Below are the formation energy, shear modulus and Debye temperature of 11 crystals of four elements. They were calculated, not measured. The method was PET-MAD-S 1.6, and the program was UPET.

```json
[
  {"crystal": "GaIn2Sb2P", "structure": "P3m1", "formation energy (eV/atom)": -0.24, "shear modulus (GPa)": 25, "elastic Debye temperature (K)": 231},
  {"crystal": "Mg4Cu3AuSn4", "structure": "P-43m", "formation energy (eV/atom)": -0.26, "shear modulus (GPa)": 40, "elastic Debye temperature (K)": 299},
  {"crystal": "CaCuAuSn2", "structure": "P2/m", "formation energy (eV/atom)": -0.41, "shear modulus (GPa)": 21, "elastic Debye temperature (K)": 192},
  {"crystal": "Ti2VWSi8", "structure": "C222", "formation energy (eV/atom)": -0.44, "shear modulus (GPa)": 134, "elastic Debye temperature (K)": 667},
  {"crystal": "Cu2SiSeS2", "structure": "Imm2", "formation energy (eV/atom)": -0.51, "shear modulus (GPa)": 32, "elastic Debye temperature (K)": 339},
  {"crystal": "MgCdHg2Te4", "structure": "Pmm2", "formation energy (eV/atom)": -0.52, "shear modulus (GPa)": 11, "elastic Debye temperature (K)": 136},
  {"crystal": "LuYB4C4", "structure": "P4/m", "formation energy (eV/atom)": -0.56, "shear modulus (GPa)": 102, "elastic Debye temperature (K)": 637},
  {"crystal": "Mg3Zn5CdSe9", "structure": "P31m", "formation energy (eV/atom)": -1.05, "shear modulus (GPa)": 23, "elastic Debye temperature (K)": 257},
  {"crystal": "Ba2SrPt3Sb3", "structure": "R32", "formation energy (eV/atom)": -1.09, "shear modulus (GPa)": 22, "elastic Debye temperature (K)": 177},
  {"crystal": "Zr2TiSnS8", "structure": "C2/m", "formation energy (eV/atom)": -1.39, "shear modulus (GPa)": 28, "elastic Debye temperature (K)": 321},
  {"crystal": "Ti4VC2N3", "structure": "R3m", "formation energy (eV/atom)": -1.50, "shear modulus (GPa)": 159, "elastic Debye temperature (K)": 849}
]
```

GaIn2Sb2P has the highest formation energy of the table, -0.24 eV/atom. Ti4VC2N3 has the lowest, -1.50 eV/atom. No clear tendency links the formation energy to the Debye temperature here.